Computed values of mean nearest-neighbour distance, lattice parameter c and band gap for crystals of space group P2_1 that contain oxygen

The table below lists the mean nearest-neighbour distance, lattice parameter c and band gap of 11 crystals of space group P2_1 that contain oxygen, as I calculated them with r2SCAN in the unnamed plane-wave code.

```
crystal       mean nearest-neighbour distance (Å)  c (Å)  band gap (eV)
VP2O7                                        1.56  6.884           0.61
Zr2TeSO2                                     2.30  5.940           1.94
TiSiN2O                                      1.71  5.652           2.85
NbAlO4                                       1.90  5.130           3.02
YNbO4                                        2.01  5.379           3.18
ZrSiN2O                                      1.74  5.986           3.65
HfSiN2O                                      1.74  5.934           4.17
SiGeN2O                                      1.69  5.373           4.47
Mg2AlInP2O10                                 1.66  7.196           4.52
HfSi2GeO8                                    1.67  7.479           5.41
CsPH2O4                                      1.46  7.917           5.97
```

- Crystals with a larger lattice parameter c mostly have a smaller mean nearest-neighbour distance.
- One deviation concerns Zr2TeSO2 and SiGeN2O: with 5.940 Å against 5.373 Å, Zr2TeSO2 has the larger lattice parameter c, yet its mean nearest-neighbour distance, 2.30 Å, is larger than the 1.69 Å of SiGeN2O.
- The crystals Zr2TeSO2 and ZrSiN2O have nearly the same lattice parameter c (5.940 Å and 5.986 Å), but their mean nearest-neighbour distance differs clearly: 2.30 Å against 1.74 Å.

Whether all of these crystals can actually be made is not settled by calculations like these, and some exist only on paper.